Below are 16 crystals that contain oxygen with their longitudinal speed of sound, Debye temperature, shear modulus and minimum optical phonon frequency, each calculated with PET-OMat-S using UPET 0.3.1.

\begin{tabular}{lrrrrr}
\hline
crystal & structure & longitudinal speed of sound (km/s) & elastic Debye temperature (K) & shear modulus (GPa) & min. optical phonon at Γ (cm⁻¹) \\
\hline
CrSe2O6 & P2\_1/c & 4.0 & 315 & 20.85 & 67 \\
AuAsO2 & R-3m & 4.0 & 222 & 22.28 & -134 \\
Na2CoRuO4 & C2/m & 5.4 & 429 & 41.74 & 143 \\
Ta2NbPO10 & Cm & 5.9 & 478 & 69.64 & 66 \\
LaScO3 & P-6m2 & 6.1 & 363 & 34.01 & 89 \\
Ta2VO6 & P-42\_1m & 6.1 & 483 & 86.66 & 75 \\
SrAs2O6 & P-31m & 6.2 & 485 & 55.88 & 115 \\
TaWO5 & Amm2 & 6.3 & 437 & 74.28 & 51 \\
Sr2TaGaO6 & Fm-3m & 6.4 & 506 & 86.68 & -102 \\
SnO2 & Pa-3 & 6.6 & 540 & 97.66 & 101 \\
Hf2TiNbO8 & C2/m & 6.8 & 519 & 91.43 & 37 \\
MoSeO4 & Cmmm & 6.9 & 493 & 62.88 & -228 \\
TiTaO4 & Pmmm & 7.0 & 536 & 92.99 & -136 \\
LaAl2FeO6 & Fm-3m & 7.3 & 599 & 84.84 & -266 \\
Ca2TiRuO6 & P4/mmm & 7.8 & 607 & 78.88 & -189 \\
K2NbSbO6 & P4/mmm & 7.8 & 659 & 109.74 & -184 \\
\hline
\end{tabular}

The longitudinal speed of sound and the minimum optical phonon frequency tend to move in opposite directions, so a higher longitudinal speed of sound usually comes with a lower minimum optical phonon frequency. The trend does not hold for SnO2 and AuAsO2. With 6.6 km/s against 4.0 km/s, SnO2 has the higher longitudinal speed of sound, and still its minimum optical phonon frequency, at 101 cm⁻¹, is higher than that of AuAsO2, at -134 cm⁻¹. SrAs2O6 and CrSe2O6 also go against the tendency. The longitudinal speed of sound of SrAs2O6 is higher (6.2 km/s against 4.0 km/s), but its minimum optical phonon frequency (115 cm⁻¹) is higher than that of CrSe2O6 (67 cm⁻¹).

A word on reading the phonon table: frequencies are imaginary wherever a negative number is shown, and that tells us the structure is unstable in this form. Calculations of this kind do not show whether all of these crystals can be made. Some of them exist only on paper.